# Calculated gap between filled and empty levels and maximum atomic spin moment of point defects in crystals that contain chromium

This page collects calculated gap between filled and empty levels and maximum atomic spin moment for 8 point defects in crystals that contain chromium. The calculations used PBEsol as implemented in GPAW.

```
crystal	crystal structure	defect	gap between filled and empty levels (eV)	max. spin moment of an atom (μB)
MnCr2O4	I4_1md	Cr-on-Mn antisite, cell of 28 atoms	0.00	4.1
CrAgS2	R3m	Ag vacancy, cell of 27 atoms	0.00	2.6
CaCr2O4	spinel	Pt-doped, cell of 28 atoms	0.00	2.7
CrCuS2	R3m	Pd-doped, cell of 28 atoms	0.00	2.6
CrSiTe3	–	Si-on-Cr antisite, sheet, cell of 30 atoms	0.00	2.8
CrBO3	R-3c	8.33% Cl	0.19	3.1
Cr2CdS4	spinel	12.5% Co	0.37	2.7
CuCrO2	C2/m	Sc-doped, cell of 32 atoms	1.16	2.6
```

The 4 crystals that contain oxygen have a mean maximum atomic spin moment of 3.1 μB, the others one of 2.7 μB. The maximum atomic spin moment and the gap between filled and empty levels show no clear relation in this table.